Computed change in volume per atom and distance to the site's neighbours of selected point defects in crystals that contain titanium

For 18 point defects in crystals that contain titanium, the change in volume per atom and distance to the site's neighbours given below were obtained from PET-MAD-S 1.6 calculations performed in UPET 0.3.1.

| crystal | crystal structure | defect | change in volume (%) | mean distance to neighbours (Å) |
|---|---|---|---|---|
| BaSr2Ti3O9 | P-3m1 | 16.7% Ni | -1.688 | 1.9159 |
| HfTiO4 | Pmma | 25% Pd | 0.576 | 2.0163 |
| ZrTiO4 | I-4m2 | 11.1% Pd | 0.379 | 2.0246 |
| TiIr2RuO8 | Pmmm | F-doped, cell of 24 atoms | 1.482 | 2.0884 |
| Zr2HfTi2N5 | R-3m | 6.67% C | 0.546 | 2.1383 |
| Ti4TaAl2C3 | R3m | B-doped, cell of 40 atoms | 0.617 | 2.1604 |
| Ti3NbAl2C2 | P3m1 | Hf-doped, cell of 32 atoms | 0.992 | 2.2222 |
| Zr2TiN3 | P-3m1 | 25% Hf | -0.688 | 2.2356 |
| HfTi4N5 | R-3m | 20% O | 0.609 | 2.2800 |
| Ti2Al9Ni2Cu2 | P3m1 | 16.7% Co | -0.059 | 2.6079 |
| Ti3IrSi4 | Pm | 12.5% Ge | 1.584 | 2.6351 |
| Ti4Si3Ge | Fmmm | 16.7% Al | 0.957 | 2.7767 |
| Ti2W5 | Fmmm | 12.5% Zr | 1.066 | 2.7927 |
| Ti3Ga | P6_3/mmc | Al-doped, cell of 24 atoms | 0.430 | 2.8384 |
| Ti4AlRu5 | P4/mmm | 5% Hf | 0.703 | 2.8593 |
| Ba2ZrTiO6 | P4mm | Sr-doped, cell of 30 atoms | -0.855 | 2.8834 |
| TiAg | P4/nmm | Ta-doped, cell of 32 atoms | 0.149 | 2.8897 |
| TiCuSb | P6_3/mmc | Nb-doped, cell of 36 atoms | 0.154 | 2.9567 |

Sorting the crystals by distance to the site's neighbours does not produce any clear ordering in change in volume per atom. The change in volume per atom ranges from -1.688 % for BaSr2Ti3O9 with 16.7% Ni to 1.584 % for Ti3IrSi4 with 12.5% Ge.